For each of 8 films with (110) faces, we calculated the density of states near the Fermi level and work function with r2SCAN, using VASP 6.6.1. All calculations start from structures previously relaxed with PBE.

| crystal | crystal structure | film | DOS within 0.2 eV of the Fermi level (states/eV per atom) | work function (eV) |
|---|---|---|---|---|
| Zr2TiN3(110) | I4/mmm | 9.0 Å | 0.439 | 2.138 |
| Hf5CN4(110) | I4/m | 20.4 Å | 0.281 | 2.468 |
| Ag3Hg2Pb5(110) | – | 13 Å, Hg at the surface | 0.486 | 4.135 |
| MnPtSb(110) | half-Heusler | 4.4 Å | 0.696 | 4.493 |
| NbAlCo2(110) | P4/mmm | 7.9 Å | 1.038 | 4.495 |
| Mo(110) | bcc | 20.1 Å | 0.709 | 4.561 |
| CoTe2(110) | Pa-3 | 6.7 Å | 0.731 | 4.827 |
| NiPtRu2(110) | P4mm | 3.8 Å | 1.433 | 5.172 |

Of all the crystals in the table, NiPtRu2(110) has the highest density of states near the Fermi level (1.433 states/eV per atom) and Hf5CN4(110) has the lowest density of states near the Fermi level (0.281 states/eV per atom). In this set, a higher density of states near the Fermi level generally comes with a larger work function, although the relation is not strict. Compare Zr2TiN3(110) and Hf5CN4(110). The density of states near the Fermi level of Zr2TiN3(110) (0.439 states/eV per atom) is higher than that of Hf5CN4(110) (0.281 states/eV per atom), but the work function of Zr2TiN3(110) (2.138 eV) is smaller than that of Hf5CN4(110) (2.468 eV).